Refractive index, Young's modulus, bulk modulus and volume per atom of crystals of space group C2/m

We calculated the refractive index, Young's modulus, bulk modulus and volume per atom of 8 crystals of space group C2/m with PBEsol. The runs were done in VASP. The table shows the results.

```json
[
  {"crystal": "ScInN2", "long-wavelength refractive index": 3.099, "Young's modulus (GPa)": 288.3, "bulk modulus (GPa)": 194.8, "volume per atom (Å³)": 11.919},
  {"crystal": "Y2ScGaN4", "long-wavelength refractive index": 3.193, "Young's modulus (GPa)": 234.4, "bulk modulus (GPa)": 179.4, "volume per atom (Å³)": 12.534},
  {"crystal": "Lu2ScAlO6", "long-wavelength refractive index": 2.130, "Young's modulus (GPa)": 189.7, "bulk modulus (GPa)": 183.1, "volume per atom (Å³)": 11.027},
  {"crystal": "Y2Si2O7", "long-wavelength refractive index": 1.810, "Young's modulus (GPa)": 157.0, "bulk modulus (GPa)": 144.8, "volume per atom (Å³)": 12.960},
  {"crystal": "Sc2C3N6", "long-wavelength refractive index": 2.429, "Young's modulus (GPa)": 149.3, "bulk modulus (GPa)": 125.3, "volume per atom (Å³)": 10.739},
  {"crystal": "MgTa2O6", "long-wavelength refractive index": 2.040, "Young's modulus (GPa)": 125.4, "bulk modulus (GPa)": 118.4, "volume per atom (Å³)": 12.343},
  {"crystal": "Li2HF", "long-wavelength refractive index": 1.670, "Young's modulus (GPa)": 108.3, "bulk modulus (GPa)": 52.6, "volume per atom (Å³)": 8.024},
  {"crystal": "YTlTeS", "long-wavelength refractive index": 3.166, "Young's modulus (GPa)": 61.4, "bulk modulus (GPa)": 41.1, "volume per atom (Å³)": 28.448}
]
```

The bulk modulus ranges from 41.1 GPa for YTlTeS to 194.8 GPa for ScInN2. Crystals with a higher bulk modulus mostly have a higher Young's modulus. The tendency does not hold for Lu2ScAlO6 and Y2ScGaN4. The bulk modulus of Lu2ScAlO6 is higher (183.1 GPa, against 179.4 GPa for Y2ScGaN4). Its Young's modulus is lower (189.7 GPa, against 234.4 GPa).